For 9 crystals that contain oxygen, the minimum direct gaps were calculated with PBE in GPAW 26.7.0. The values are collected in the following table. All calculations start from structures relaxed beforehand with PBEsol. The mean atomic mass follows from the chemical formula, so it does not depend on the calculations.

```
crystal        structure  minimum direct gap (eV)  mean atomic mass (u)
AlFe2BiO6             R3                    0.585                  44.4
ScAlBi2O6         P4/mmm                    1.102                  58.6
Ca2MgBi2H4O10        P-1                    1.605                  36.1
LaTa3O9             C2/m                    2.530                  63.5
Ca2TiSnO6         P4/mmm                    2.530                  34.3
Si3SnO8             P2/m                    2.806                  27.6
HfTiO4            Pmc2_1                    2.981                  48.4
BaCaHf2O6           Pmm2                    3.842                  63.0
YTaO4               P2/c                    4.435                  55.6
```

Here the mean atomic mass varies without clear regard to the minimum direct gap.